We calculated the volume per atom and density of 8 crystals of three elements with PBEsol, using GPAW 26.7.0, and collected the results in the table below. The mean atomic mass needs no calculation of this kind, since the formula fixes it.

```
crystal              volume per atom (Å³)  density (g/cm³)  mean atomic mass (u)
SiGe3O8 (Immm)                        9.1             5.69                  31.2
ZrGeO4 (R-3m)                        10.0             6.33                  38.0
MgZnS2 (Cm)                          20.9             3.06                  38.5
VFeP (half-Heusler)                  12.4             6.15                  45.9
LiSbS2 (P4/mmm)                      19.4             4.12                  48.2
Al3InAs4 (Cm)                        24.1             4.26                  61.9
Al2CuAu (P-3m1)                      16.6             7.87                  78.6
LaIn5Ir (P4/mmm)                     23.4             9.17                 129.3
```

On the whole, the volume per atom goes up with the mean atomic mass: where the mean atomic mass is higher, the volume per atom is mostly larger too. For Al2CuAu against MgZnS2 it works the other way: the higher mean atomic mass belongs to Al2CuAu (78.6 u against 38.5 u), but the volume per atom of Al2CuAu is smaller (16.6 Å³ against 20.9 Å³). Of all the crystals listed, Al3InAs4 has the largest volume per atom at 24.1 Å³, while SiGe3O8 has the smallest at 9.1 Å³. ZrGeO4 and MgZnS2 have nearly the same mean atomic mass (38.0 u and 38.5 u), but clearly different volumes per atom: 10.0 Å³ for ZrGeO4 and 20.9 Å³ for MgZnS2.